Crystals of space group P-6m2: calculated lattice parameter a, density and elastic constant C33

Calculations with PBE+D3(BJ) in VASP supplied the lattice parameter a, density and elastic constant C33 shown here for 11 crystals of space group P-6m2.

| crystal | a (Å) | density (g/cm³) | C33 (GPa) |
|---|---|---|---|
| CrMoS4 | 3.0856 | 4.65 | 59.9 |
| ReSeS | 3.1638 | 9.21 | 72.2 |
| TaMoS4 | 3.2271 | 6.22 | 68.5 |
| WMoSe4 | 3.2794 | 8.32 | 67.1 |
| TaWSe2S2 | 3.2904 | 8.43 | 69.9 |
| WMoTe2S2 | 3.3075 | 8.09 | 69.1 |
| ReTeS | 3.3150 | 9.48 | 69.4 |
| ZrMoS4 | 3.3363 | 4.52 | 57.3 |
| MoTeSe | 3.3834 | 7.67 | 68.9 |
| WMoTe4 | 3.4972 | 9.04 | 69.5 |
| GaInTeSe | 4.0558 | 5.46 | 37.5 |

At 72.2 GPa, the elastic constant C33 of ReSeS is the highest listed. GaInTeSe sits at the other end with 37.5 GPa. Crystals with a higher elastic constant C33 mostly have a higher density as well, though not without exceptions. Consider TaWSe2S2 and ReTeS. Although the elastic constant C33 of TaWSe2S2 is higher (69.9 GPa against 69.4 GPa), its density is lower: 8.43 g/cm³ against 9.48 g/cm³. Similar elastic constant C33 need not mean similar density: TaMoS4 (68.5 GPa, 6.22 g/cm³) and ReTeS (69.4 GPa, 9.48 g/cm³) show this.